For this part of the report, 13 crystals of space group R32 were calculated with WC in GPAW, and their band gaps are given in the table. All crystals had first been relaxed with PBE, and these structures were then used for the calculations. The mean atomic mass in the table was not a result of the calculations but followed directly from the formula of each crystal.

\begin{tabular}{lrr}
\hline
crystal & mean atomic mass (u) & band gap (eV) \\
\hline
RbBe2BO3F2 & 22.3 & 6.0 \\
SiO2 & 20.0 & 6.3 \\
AlInO3 & 38.0 & 2.3 \\
GaInO3 & 46.5 & 1.3 \\
Ge5Sn & 80.3 & 0.0 \\
SnO2 & 50.2 & 2.2 \\
GeO2 & 34.9 & 3.0 \\
Ta3Nb3Pb2 & 154.5 & 0.0 \\
LaLuAl2O6 & 46.4 & 4.9 \\
RbLiNb2O6 & 37.4 & 1.7 \\
Au5Sn & 183.9 & 0.0 \\
ScInO3 & 41.6 & 2.7 \\
Zn5Sn & 74.3 & 0.0 \\
\hline
\end{tabular}

Going down the group in the series SiO2 6.3 eV, GeO2 3.0 eV, SnO2 2.2 eV, the band gap fell each time. When the crystals were compared, those with a higher mean atomic mass mostly had a smaller band gap. LaLuAl2O6 and RbLiNb2O6 went against this. With 46.4 u, LaLuAl2O6 had a higher mean atomic mass than RbLiNb2O6, which had 37.4 u. Even so, the band gap of LaLuAl2O6, 4.9 eV, was larger than that of RbLiNb2O6, 1.7 eV. GaInO3 (46.5 u) and LaLuAl2O6 (46.4 u) were nearly matched in mean atomic mass, but not in band gap, where GaInO3 had 1.3 eV and LaLuAl2O6 had 4.9 eV.